### Table of volume per atom, density and formation energy for crystals that contain mercury

This table gives the volume per atom, density and formation energy of 17 crystals that contain mercury, as obtained from PBE calculations carried out in SIESTA 5.4.2. The mean atomic mass in the table is not a result of the calculations. It follows directly from the chemical formula. These calculations say nothing about whether each crystal can be made. Some of them exist only on paper so far.

| crystal | structure | volume per atom (Å³) | mean atomic mass (u) | density (g/cm³) | formation energy (eV/atom) |
|---|---|---|---|---|---|
| HgPb3Te4 | R3m | 45.49 | 166.6 | 6.08 | -0.25 |
| Hg2AsCl | P3m1 | 31.49 | 127.9 | 6.74 | -0.29 |
| ZnHg4Te3S2 | R3m | 31.47 | 131.5 | 6.94 | -0.27 |
| Ca2Hg2SbAs | P4mm | 30.85 | 113.0 | 6.08 | -0.60 |
| Hg2SeS | Cm | 27.96 | 128.1 | 7.61 | -0.40 |
| CdHg3Se2S2 | P3m1 | 27.78 | 117.0 | 6.99 | -0.46 |
| CaLa4HgSe8 | I-4 | 27.17 | 102.0 | 6.23 | -1.81 |
| HgSn2Se3 | P-3m1 | 26.50 | 112.5 | 7.05 | -0.27 |
| Mg2Hg2SeS3 | P3m1 | 26.41 | 78.1 | 4.91 | -0.82 |
| Cd4HgS5 | I-4m2 | 26.40 | 81.1 | 5.10 | -0.61 |
| AlGaHg2S4 | I-4 | 24.67 | 78.3 | 5.27 | -0.46 |
| BaHgO2 | R-3m | 24.30 | 92.5 | 6.32 | -1.71 |
| ZnHgS2 | P3m1 | 23.91 | 82.5 | 5.73 | -0.48 |
| ZnHgS2 | Cm | 23.59 | 82.5 | 5.81 | -0.57 |
| Zn3HgSeS3 | P3m1 | 22.85 | 71.5 | 5.19 | -0.64 |
| HgPd2Se3 | P-3m1 | 21.48 | 108.4 | 8.38 | -0.35 |
| Ni2HgPb | P-6m2 | 18.33 | 131.3 | 11.89 | 0.07 |

Looking down the table, one sees that the mean atomic mass mostly follows the formation energy: crystals with a higher formation energy usually have a higher mean atomic mass. AlGaHg2S4 is an exception to this trend: its formation energy is higher than that of CaLa4HgSe8 (-0.46 eV/atom against -1.81 eV/atom), yet its mean atomic mass is lower (78.3 u against 102.0 u). Of all entries, Ni2HgPb shows the highest formation energy, at 0.07 eV/atom, while CaLa4HgSe8 shows the lowest formation energy, at -1.81 eV/atom.